### Crystals of space group P-6m2 compared by minimum direct gap, mean nearest-neighbour distance and density

We calculate the minimum direct gap, mean nearest-neighbour distance and density of 9 crystals of space group P-6m2 with PBEsol, using the unnamed code, and collect the results in the table below. The mean atomic mass follows from the formula alone and is not a result of the calculations.

| crystal | minimum direct gap (eV) | mean nearest-neighbour distance (Å) | density (g/cm³) | mean atomic mass (u) |
|---|---|---|---|---|
| Ca2BrCl3 | 4.041 | 2.66 | 2.2 | 44.4 |
| La2ScAlO6 | 3.366 | 2.04 | 5.3 | 44.6 |
| Ca2SeS | 2.721 | 2.81 | 2.7 | 47.8 |
| Sc2GaInO6 | 2.598 | 2.03 | 5.2 | 37.0 |
| KCaLuH6 | 1.984 | 2.23 | 4.2 | 28.9 |
| GaAlN2 | 1.862 | 1.91 | 4.9 | 31.2 |
| LaScIn2O6 | 1.486 | 2.17 | 5.8 | 51.0 |
| CaLa3As3S | 0.781 | 2.88 | 4.6 | 89.2 |
| Pb6TeSe5 | 0.774 | 3.00 | 6.8 | 147.1 |

Pb6TeSe5 has the largest mean nearest-neighbour distance in the table (3.00 Å), and GaAlN2 has the smallest mean nearest-neighbour distance (1.91 Å). The data show a broad trend in which the mean nearest-neighbour distance is larger where the mean atomic mass is higher. The tendency does not hold for La2ScAlO6 and KCaLuH6. With a mean atomic mass of 44.6 u, La2ScAlO6 exceeds KCaLuH6 (28.9 u) in this respect, but its mean nearest-neighbour distance of 2.04 Å is smaller than that of KCaLuH6, which is 2.23 Å.